## Calculated formation energy and maximum zone-centre phonon frequency without LO shift for crystals of space group Pnma

This file covers 9 crystals of space group Pnma. Their formation energy and maximum zone-centre phonon frequency without LO shift are results of calculations with r2SCAN in the unnamed plane-wave code, not measured values.

```
crystal  formation energy (eV/atom)  max. phonon at Γ, no LO shift (cm⁻¹)
CsBaBr3                     -2.4489                                146.34
CuSbS2                      -0.3370                                340.53
TiPtSi                      -1.0744                                449.41
NaMgF3                      -3.5121                                500.19
ZrO2                        -3.6584                                691.33
La3NbO7                     -3.5803                                820.97
LaTa3O9                     -3.3102                                906.15
YTa3O9                      -3.3007                                909.63
Ag2HIO                      -0.4747                               3746.09
```

Ag2HIO shows the highest maximum zone-centre phonon frequency without LO shift in the set, 3746.09 cm⁻¹, while CsBaBr3 shows the lowest, 146.34 cm⁻¹. Within the present data, the formation energy gives little indication of the maximum zone-centre phonon frequency without LO shift.